# Table of longitudinal speed of sound and mean nearest-neighbour distance, crystals of space group P-6m2

Calculated values of longitudinal speed of sound and mean nearest-neighbour distance follow for 7 crystals of space group P-6m2. Method: MACE-MPA-0. Program: MACE. Note on the mass column: it is taken from the formula and was not calculated.

| crystal | longitudinal speed of sound (km/s) | mean atomic mass (u) | mean nearest-neighbour distance (Å) |
|---|---|---|---|
| MgAl7 | 6.0 | 26.6 | 2.85 |
| TiNbN2 | 8.7 | 42.2 | 2.18 |
| VCrMo2N4 | 8.9 | 43.9 | 2.09 |
| TaV2N3 | 6.4 | 54.1 | 2.11 |
| YFeNi3Cu | 5.6 | 64.1 | 2.51 |
| NiRu5 | 6.8 | 94.0 | 2.62 |
| RbPb2AsBr2 | 2.6 | 122.4 | 3.24 |

In most cases, a higher longitudinal speed of sound goes with a smaller mean nearest-neighbour distance. Compare MgAl7 and YFeNi3Cu. Longitudinal speed of sound: 6.0 km/s and 5.6 km/s. Mean nearest-neighbour distance: 2.85 Å and 2.51 Å. So MgAl7 has the higher longitudinal speed of sound but the larger mean nearest-neighbour distance. The mean nearest-neighbour distance ranges from 2.09 Å for VCrMo2N4 to 3.24 Å for RbPb2AsBr2.